Here we look at 14 zinc vacancies. For each one, the table gives the maximum shift of a host atom, outward shift of the neighbours and defect formation energy as calculated with PBEsol using the unnamed plane-wave code.

```
crystal	crystal structure	defect	max. shift of a host atom (Å)	mean outward shift of neighbours (Å)	defect formation energy (eV)
MgZnSn2O6	R3	Zn vacancy, cell of 39 atoms	0.2	0.1	6.425
Zn3TeO6	R3	Zn vacancy (site 1 of 3), cell of 39 atoms	0.2	0.1	5.561
Mg2Zn5O7	R3m	Zn vacancy (site 3 of 5), cell of 41 atoms	0.2	0.2	5.530
Zn2CdO3	P6_3mc	Zn vacancy (site 1 of 2), cell of 47 atoms	0.2	0.2	5.381
MgZnO2	R-3m	Zn vacancy, −1.5% biaxial strain in the (0001) plane, cell of 27 atoms	0.1	0.1	4.918
Mg5ZnO6	Amm2	Zn vacancy, cell of 47 atoms	0.2	0.2	4.862
Zn3CdSn2O8	Pm	Zn vacancy (site 1 of 3), cell of 27 atoms	1.8	0.1	4.722
Mg3Zn2O5	I4/mmm	Zn vacancy, cell of 49 atoms	0.2	0.1	4.222
ZnHgSeS	R3m	Zn vacancy (next to 4 S), cell of 47 atoms	0.3	0.0	3.098
Zn2Hg3Te4Se	R3m	Zn vacancy (next to 4 Te), cell of 29 atoms	0.4	-0.2	1.774
MgZn6Te2Se5	R3m	Zn vacancy (site 2 of 6), cell of 41 atoms	0.3	-0.3	1.576
ZnCu7	P2/m	Zn vacancy, cell of 31 atoms	0.1	0.0	1.253
ThZn4	I4/mmm	Zn vacancy (5-fold site), −1.5% biaxial strain in the (001) plane, cell of 24 atoms	0.4	-0.3	1.075
Zn3Al2Pt3	Pm	Zn vacancy (next to 3 Al, 6 Pt and 4 Zn), cell of 31 atoms	0.1	0.0	1.028
```

Next, compare defect formation energy and outward shift of the neighbours. In this table, a higher defect formation energy usually goes along with a larger outward shift of the neighbours. Looking closely, the Zn vacancy in MgZnSn2O6 and the Zn vacancy in Mg5ZnO6 do not fit the pattern. The defect formation energy is 6.425 eV for the Zn vacancy in MgZnSn2O6 and 4.862 eV for the Zn vacancy in Mg5ZnO6, while the outward shift of the neighbours is 0.1 Å for the Zn vacancy in MgZnSn2O6 and 0.2 Å for the Zn vacancy in Mg5ZnO6, so the outward shift of the neighbours of the Zn vacancy in MgZnSn2O6 is smaller. The defects are neutral, and their energies are for atoms exchanged with the pure elements.